Density and lattice parameter a across crystals of space group P6_3mc that contain tin

We calculated density and lattice parameter a for 10 crystals of space group P6_3mc that contain tin with rev-vdW-DF2, using VASP. The table gives the results. Mean atomic masses follow from the chemical formulas and are not results of the calculations.

```
crystal	mean atomic mass (u)	density (g/cm³)	a (Å)
SnO2	50.2	6.319	3.24
SnS2	60.9	4.390	3.69
SnS	75.4	4.764	3.91
GeSn3C2	75.5	6.232	3.80
SnSeS	76.6	5.130	3.77
SnSe2	92.2	5.833	3.86
SnSe	98.8	5.637	4.08
SnTeSe	108.4	6.384	4.03
SnTe2	124.6	6.589	4.24
LuAuSn	163.5	12.008	4.63
```

In most cases, the mean atomic mass increases as the lattice parameter a does. Against this tendency, SnS has a larger lattice parameter a than SnSeS (3.91 Å against 3.77 Å) and still a lower mean atomic mass (75.4 u against 76.6 u). Of the crystals listed, LuAuSn has the largest lattice parameter a (4.63 Å) and SnO2 the smallest lattice parameter a (3.24 Å).